Worked example: shear modulus and formation energy of crystals that contain titanium

The table below lists the shear modulus and formation energy of 14 crystals that contain titanium, all calculated with PET-MAD-S 1.6 in UPET.

```json
[
  {"crystal": "Ti2Si3C5", "structure": "R3m", "shear modulus (GPa)": 107, "formation energy (eV/atom)": -0.25},
  {"crystal": "Ti2TaNbRu4", "structure": "Pmmm", "shear modulus (GPa)": 74, "formation energy (eV/atom)": -0.59},
  {"crystal": "Zr2HfTiN4", "structure": "Cccm", "shear modulus (GPa)": 136, "formation energy (eV/atom)": -1.94},
  {"crystal": "TiNbN2", "structure": "P4/nmm", "shear modulus (GPa)": 123, "formation energy (eV/atom)": -1.58},
  {"crystal": "TiAlMoC", "structure": "P-3m1", "shear modulus (GPa)": 110, "formation energy (eV/atom)": -0.51},
  {"crystal": "Ti4Cu3Ag", "structure": "Amm2", "shear modulus (GPa)": 56, "formation energy (eV/atom)": -0.11},
  {"crystal": "TiTaSi3Ge", "structure": "C2", "shear modulus (GPa)": 117, "formation energy (eV/atom)": -0.45},
  {"crystal": "HfTi2N3", "structure": "P-3m1", "shear modulus (GPa)": 149, "formation energy (eV/atom)": -1.96},
  {"crystal": "Hf2TiNbN4", "structure": "Imma", "shear modulus (GPa)": 113, "formation energy (eV/atom)": -1.73},
  {"crystal": "Ti2MoSnS8", "structure": "C2/m", "shear modulus (GPa)": 29, "formation energy (eV/atom)": -1.02},
  {"crystal": "TiAlN2", "structure": "R3m", "shear modulus (GPa)": 103, "formation energy (eV/atom)": -1.51},
  {"crystal": "TiSi2Ge4Sn", "structure": "P222_1", "shear modulus (GPa)": 21, "formation energy (eV/atom)": 0.18},
  {"crystal": "Hf2TiVSi8", "structure": "Cm", "shear modulus (GPa)": 93, "formation energy (eV/atom)": -0.46},
  {"crystal": "TiVWN3", "structure": "Amm2", "shear modulus (GPa)": 234, "formation energy (eV/atom)": -1.22}
]
```

The shear modulus and the formation energy broadly move in opposite directions: the crystals with a higher shear modulus are, for the most part, those with a lower formation energy. This does not hold for every pair. Although the shear modulus of Ti2Si3C5 (107 GPa) is higher than that of Ti2MoSnS8 (29 GPa), the formation energy of Ti2Si3C5 is higher: −0.25 eV/atom against −1.02 eV/atom. The shear modulus is highest for TiVWN3 (234 GPa) and lowest for TiSi2Ge4Sn (21 GPa). The 6 crystals that contain nitrogen have a mean shear modulus of 143 GPa, while the others average 76 GPa.